### Band gap and mean nearest-neighbour distance for crystals that contain potassium

This page collects calculated band gap and mean nearest-neighbour distance for 12 crystals that contain potassium. The calculations used r2SCAN as implemented in GPAW 26.7.0.

```json
[
  {"crystal": "KAs4ClO6", "structure": "P6/mmm", "band gap (eV)": 3.9, "mean nearest-neighbour distance (Å)": 2.063},
  {"crystal": "K2HgO2", "structure": "I4/mmm", "band gap (eV)": 2.5, "mean nearest-neighbour distance (Å)": 2.242},
  {"crystal": "KNa3H4", "structure": "Pm-3m", "band gap (eV)": 3.5, "mean nearest-neighbour distance (Å)": 2.533},
  {"crystal": "K2NaAlH6", "structure": "Fm-3m", "band gap (eV)": 3.1, "mean nearest-neighbour distance (Å)": 2.027},
  {"crystal": "KZnBi", "structure": "P4/nmm", "band gap (eV)": 0.0, "mean nearest-neighbour distance (Å)": 3.087},
  {"crystal": "KNa2CuO2", "structure": "I4mm", "band gap (eV)": 2.0, "mean nearest-neighbour distance (Å)": 2.114},
  {"crystal": "KYSn2O6", "structure": "Fm-3m", "band gap (eV)": 2.7, "mean nearest-neighbour distance (Å)": 2.172},
  {"crystal": "KN2", "structure": "I4/mmm", "band gap (eV)": 0.0, "mean nearest-neighbour distance (Å)": 1.676},
  {"crystal": "K2Te", "structure": "antifluorite", "band gap (eV)": 2.6, "mean nearest-neighbour distance (Å)": 3.540},
  {"crystal": "KCdHCO3", "structure": "P-6m2", "band gap (eV)": 2.0, "mean nearest-neighbour distance (Å)": 1.658},
  {"crystal": "K3NaH4", "structure": "Pm-3m", "band gap (eV)": 2.7, "mean nearest-neighbour distance (Å)": 2.732},
  {"crystal": "KBrF4", "structure": "I4/mcm", "band gap (eV)": 3.7, "mean nearest-neighbour distance (Å)": 2.059}
]
```

K2Te has the largest mean nearest-neighbour distance, at 3.540 Å. KCdHCO3 has the smallest, at 1.658 Å. The mean nearest-neighbour distance varies without a clear pattern when the crystals are ordered by band gap.

Calculations of this kind do not show whether all of these crystals can be made. Some exist only on paper.